Table of net spin moment per atom, density of states near the Fermi level and work function for films that contain nickel

For 7 films that contain nickel, the net spin moment per atom, density of states near the Fermi level and work function were calculated with vdW-DF-cx using SIESTA 5.4.2, and the results are given in the following table. The crystal structures had been relaxed with PBE before these calculations were made.

<table>
<tr><th>crystal</th><th>crystal structure</th><th>film</th><th>net moment per atom (μB)</th><th>DOS within 0.2 eV of the Fermi level (states/eV per atom)</th><th>work function (eV)</th></tr>
<tr><td>Fe3Ni2(001)</td><td>Immm</td><td>6.7 Å</td><td>1.9</td><td>1.03</td><td>3.992</td></tr>
<tr><td>FeNi(11-20)</td><td>WC type</td><td>8.8 Å</td><td>1.7</td><td>1.03</td><td>4.027</td></tr>
<tr><td>CoNiPt(010)</td><td>Imm2</td><td>3.6 Å</td><td>1.0</td><td>1.65</td><td>4.839</td></tr>
<tr><td>Ni3Pt2(001)</td><td>C2/m</td><td>4.2 Å</td><td>0.7</td><td>1.88</td><td>4.621</td></tr>
<tr><td>Ni2Pd(11-20)</td><td>P-3m1</td><td>6.6 Å</td><td>0.6</td><td>1.88</td><td>4.359</td></tr>
<tr><td>NiPt(11-20)</td><td>WC type</td><td>5.4 Å</td><td>0.6</td><td>1.95</td><td>5.047</td></tr>
<tr><td>NiPd(001)</td><td>Pmmn</td><td>10.8 Å</td><td>0.5</td><td>1.76</td><td>4.604</td></tr>
</table>

No crystal in the table exceeded Fe3Ni2(001) in net spin moment per atom (1.9 μB), and none fell below NiPd(001) (0.5 μB). The table showed a tendency for the density of states near the Fermi level to be lower in crystals where the net spin moment per atom was larger. One exception was Ni3Pt2(001), whose net spin moment per atom of 0.7 μB was larger than the 0.5 μB of NiPd(001), while its density of states near the Fermi level, 1.88 states/eV per atom, was higher than that of NiPd(001), 1.76 states/eV per atom.